Table of surface energy and mean nearest-neighbour distance for a set of films that contain arsenic

This table brings together the surface energy and mean nearest-neighbour distance of 10 films that contain arsenic. The numbers come from calculations with PET-OMat-S in UPET 0.3.1.

| crystal | crystal structure | film | surface energy (J/m²) | mean nearest-neighbour distance (Å) |
|---|---|---|---|---|
| CaCo2As2(101) | I4/mmm | 3.7 Å | 0.86 | 2.39 |
| Al4InAs2P3(11-20) | R3m | 8.0 Å | 0.70 | 2.39 |
| Fe2As(100) | P4/nmm | 5.5 Å | 1.44 | 2.41 |
| Ga4Sb2AsP(010) | Cm | 4.1 Å | 0.39 | 2.44 |
| CaFe2As2(101) | I4/mmm | 7.4 Å | 1.04 | 2.45 |
| AlGa2As3(010) | Imm2 | 6.0 Å | 0.59 | 2.47 |
| BaCoCuAs2(100) | I-4m2 | 4.1 Å | 0.58 | 2.47 |
| GaInAs2(100) | Pmn2_1 | 12.4 Å | 0.39 | 2.53 |
| BaPd2As2(100) | I4/mmm | 4.5 Å | 0.48 | 2.63 |
| CsVAs2Te7(100) | C2 | 15.9 Å | 0.18 | 2.72 |

As a rule, though not without exceptions, a crystal with a higher surface energy in this table has a smaller mean nearest-neighbour distance. Compare AlGa2As3(010) with Ga4Sb2AsP(010): the surface energy is higher for AlGa2As3(010) (0.59 J/m² against 0.39 J/m²), while the mean nearest-neighbour distance is larger (2.47 Å against 2.44 Å).